## Band gaps for a set of crystals that contain indium

Calculations with TASK in GPAW gave the band gaps of the 15 crystals that contain indium in this table. Structures: relaxed with PBE before the calculations reported here. The formula alone fixes the mean atomic mass, so it is not a result of the calculations.

<table>
<tr><th>crystal</th><th>band gap (eV)</th><th>mean atomic mass (u)</th></tr>
<tr><td>InBN2 (P3m1)</td><td>1.4</td><td>38.4</td></tr>
<tr><td>Sc2InN3 (Immm)</td><td>2.0</td><td>41.1</td></tr>
<tr><td>GaInO3 (Cm)</td><td>2.5</td><td>46.5</td></tr>
<tr><td>AlGaIn2N4 (Pm)</td><td>1.7</td><td>47.8</td></tr>
<tr><td>ZnIn2O4 (spinel)</td><td>2.7</td><td>51.3</td></tr>
<tr><td>GaIn3N4 (P-43m)</td><td>0.6</td><td>58.8</td></tr>
<tr><td>GaInP2 (P-4m2)</td><td>1.9</td><td>61.6</td></tr>
<tr><td>InN (zinc blende)</td><td>0.2</td><td>64.4</td></tr>
<tr><td>GaInAsP (Cm)</td><td>1.2</td><td>72.6</td></tr>
<tr><td>InP (wurtzite)</td><td>1.7</td><td>72.9</td></tr>
<tr><td>InP (zinc blende)</td><td>1.6</td><td>72.9</td></tr>
<tr><td>GaInSe2 (I222)</td><td>0.7</td><td>85.6</td></tr>
<tr><td>SrIn2As2 (P6_3/mmc)</td><td>0.4</td><td>93.4</td></tr>
<tr><td>InAs (zinc blende)</td><td>0.4</td><td>94.9</td></tr>
<tr><td>GaInSb2 (R3m)</td><td>0.0</td><td>107.0</td></tr>
</table>

As a tendency, the mean atomic mass is lower where the band gap is larger. An exception: InP (wurtzite) has a larger band gap than GaIn3N4 (1.7 eV against 0.6 eV), and still its mean atomic mass of 72.9 u is higher than that of GaIn3N4, 58.8 u.